# Crystals of space group I4_1/a: elastic constant C44, elastic constant C33 and lattice parameter a

For 13 crystals of space group I4_1/a, the elastic constant C44, elastic constant C33 and lattice parameter a were calculated with PET-MAD-S 1.6 in UPET 0.3.1 and are given in the table.

```json
[
  {"crystal": "HfGeO4", "C44 (GPa)": 82.98, "C33 (GPa)": 342.56, "a (Å)": 4.86},
  {"crystal": "ZrGeO4", "C44 (GPa)": 77.04, "C33 (GPa)": 317.73, "a (Å)": 4.87},
  {"crystal": "TiV2H4", "C44 (GPa)": 45.57, "C33 (GPa)": 207.92, "a (Å)": 5.09},
  {"crystal": "Li4NF", "C44 (GPa)": 34.48, "C33 (GPa)": 123.53, "a (Å)": 4.84},
  {"crystal": "GeSnO4", "C44 (GPa)": 33.91, "C33 (GPa)": 225.75, "a (Å)": 4.81},
  {"crystal": "Cu2PdO4", "C44 (GPa)": 33.54, "C33 (GPa)": 251.94, "a (Å)": 5.35},
  {"crystal": "Cu2PtO4", "C44 (GPa)": 28.35, "C33 (GPa)": 217.70, "a (Å)": 5.35},
  {"crystal": "Li4PH", "C44 (GPa)": 27.50, "C33 (GPa)": 78.74, "a (Å)": 5.37},
  {"crystal": "Li4AsH", "C44 (GPa)": 24.31, "C33 (GPa)": 72.33, "a (Å)": 5.41},
  {"crystal": "MgMoO4", "C44 (GPa)": 16.26, "C33 (GPa)": 112.27, "a (Å)": 4.89},
  {"crystal": "CaWS4", "C44 (GPa)": 15.82, "C33 (GPa)": 55.91, "a (Å)": 6.24},
  {"crystal": "BaWS4", "C44 (GPa)": 12.48, "C33 (GPa)": 46.50, "a (Å)": 6.51},
  {"crystal": "CaWSe4", "C44 (GPa)": 12.18, "C33 (GPa)": 46.52, "a (Å)": 6.51}
]
```

Where the elastic constant C44 is higher, the elastic constant C33 is mostly higher too. The tendency fails for TiV2H4 and Cu2PdO4. Although TiV2H4 has the higher elastic constant C44 (45.57 GPa against 33.54 GPa), its elastic constant C33 is lower (207.92 GPa against 251.94 GPa). Mean elastic constant C33: 295.35 GPa for the 3 crystals that contain germanium, 121.34 GPa for the rest. Elastic constant C33 ranges from 46.50 GPa for BaWS4 to 342.56 GPa for HfGeO4.